The table below lists the mean nearest-neighbour distance and density of states near the Fermi level of 14 films with (10-11) faces, as calculated with PBEsol in VASP 6.6.1.

| crystal | crystal structure | film | mean nearest-neighbour distance (Å) | DOS within 0.2 eV of the Fermi level (states/eV per atom) |
|---|---|---|---|---|
| Ti2O3(10-11) | R-3c | 6.3 Å | 1.89 | 0.4 |
| Ti3O2(10-11) | R-3c | 8.4 Å | 2.00 | 0.6 |
| Mo2N(10-11) | R-3m | 7.4 Å | 2.08 | 0.7 |
| Co6Ir(10-11) | R-3 | 4.2 Å | 2.36 | 1.4 |
| Ni(10-11) | hcp | 3.7 Å | 2.36 | 2.1 |
| Fe2Ni(10-11) | CdI2 type | 5.9 Å | 2.39 | 1.1 |
| FeNi(10-11) | R-3m | 8.5 Å | 2.42 | 1.0 |
| NiCu4(10-11) | R-3m | 8.6 Å | 2.44 | 0.5 |
| Cu3Pt2(10-11) | R-3m | 9.2 Å | 2.50 | 0.7 |
| LaCu2(10-11) | P6/mmm | 5.3 Å | 2.55 | 0.8 |
| PdIr(10-11) | R-3m | 4.7 Å | 2.61 | 1.4 |
| AlAg4(10-11) | R-3m | 10.0 Å | 2.73 | 0.3 |
| Al4Cd(10-11) | R-3m | 7.5 Å | 2.73 | 0.4 |
| Y(10-11) | hcp | 13.6 Å | 3.41 | 2.1 |

For this set, the density of states near the Fermi level and the mean nearest-neighbour distance appear to be unrelated.